### Calculated band gap and density of crystals that contain arsenic

This table contains 9 crystals that contain arsenic and their band gap and density, each calculated with revPBE in GPAW 26.7.0.

```
crystal            band gap (eV)  density (g/cm³)
ZrAs (P6_3/mmc)            0.000             6.64
GaInSbAs (R3m)             0.000             5.21
B2AsN (P3m1)               0.000             4.57
Al2GaSb2As (Imm2)          0.443             4.31
GaAl3As4 (P-43m)           1.036             3.88
MgBe2As2 (P-3m1)           0.493             3.88
Al2AsP (R-3m)              0.000             3.74
AlAs (wurtzite)            1.690             3.53
LiBeAs (P6_3/mmc)          1.383             3.11
```

In most cases, a higher density goes with a smaller band gap. Al2GaSb2As and Al2AsP run against this tendency: Al2GaSb2As has the higher density (4.31 g/cm³ against 3.74 g/cm³), yet its band gap is larger (0.443 eV against 0.000 eV).